For 6 crystals that contain silicon, we calculated effective electron mass and band gap with SCAN, using VASP 6.6.1. The results are given in the following table. Structural relaxation had been done separately, with PBEsol, prior to the calculations reported here. Unlike the other columns, the mean atomic mass is taken from the formula and not from the calculations.

```
crystal,structure,electron mass (mₑ),band gap (eV),mean atomic mass (u)
Si3GeO8,Pmmm,0.43,4.65,23.7
V4Co4Si3Ge,P-43m,0.41,0.84,49.7
SiGeO4,P6_3,0.53,4.97,27.5
V4Co4SiGe3,P-43m,0.43,0.90,57.1
SiSnSe4,C2,0.44,1.27,77.1
SiGe2SnO8,Cmmm,0.27,2.39,35.0
```

There is a general tendency for the mean atomic mass to be lower in crystals whose band gap is larger. Against this trend, SiSnSe4 has a larger band gap than V4Co4Si3Ge (1.27 eV versus 0.84 eV), and still the mean atomic mass of SiSnSe4 is higher: 77.1 u against 49.7 u. If the table is split into the 3 crystals that contain oxygen and the remainder, the mean band gap is 4.00 eV in the first group and 1.00 eV in the second.